**Calculated density of states near the Fermi level, Young's modulus and elastic constant C13 for crystals of three elements**

The numbers below are calculated, not measured. They give density of states near the Fermi level, Young's modulus and elastic constant C13 for 16 crystals of three elements, from PBE runs in VASP 6.6.1.

```
crystal    structure  DOS within 0.2 eV of the Fermi level (states/eV per atom)  Young's modulus (GPa)  C13 (GPa)
InH2F         P4/mmm                                                       0.07                   68.2          9
Hf2TiC3        P-3m1                                                       0.15                  427.2        128
AlAgTe2        P-3m1                                                       0.17                   30.5         39
ScBN2         P4/mmm                                                       0.17                  305.0        132
ZrSiO         P4/nmm                                                       0.18                  275.3         83
LiPbN       P4_2/mmc                                                       0.24                   32.2         43
Al5Ni3Cu2     P4/mmm                                                       0.27                  174.3        126
Ni2HgSi       P4/mmm                                                       0.35                  113.3         94
CdPt2Sn        P-6m2                                                       0.36                   73.9         89
WMoSb2         P-6m2                                                       0.51                  187.5        137
Nb2WMo2       I4/mmm                                                       0.54                  249.6        145
AlNiCu          P3m1                                                       0.55                  137.8         85
Ni2SbAs        P-6m2                                                       0.56                  109.5         90
CdCo2Si       P4/mmm                                                       0.62                  196.9        105
TaNbSi2       P4/mmm                                                       0.65                  169.1         48
Sc4GaIn        P-6m2                                                       1.34                   97.1         31
```

- There is a rough trend. A higher elastic constant C13 mostly comes with a higher Young's modulus.
- It doesn't hold for every pair. Al5Ni3Cu2 has an elastic constant C13 of 126 GPa and ZrSiO one of 83 GPa. Still, the Young's modulus of Al5Ni3Cu2 (174.3 GPa) is lower than that of ZrSiO (275.3 GPa).
- The elastic constant C13 is almost equal for Hf2TiC3 (128 GPa) and Al5Ni3Cu2 (126 GPa). The Young's modulus is not. It is 427.2 GPa for Hf2TiC3 and 174.3 GPa for Al5Ni3Cu2.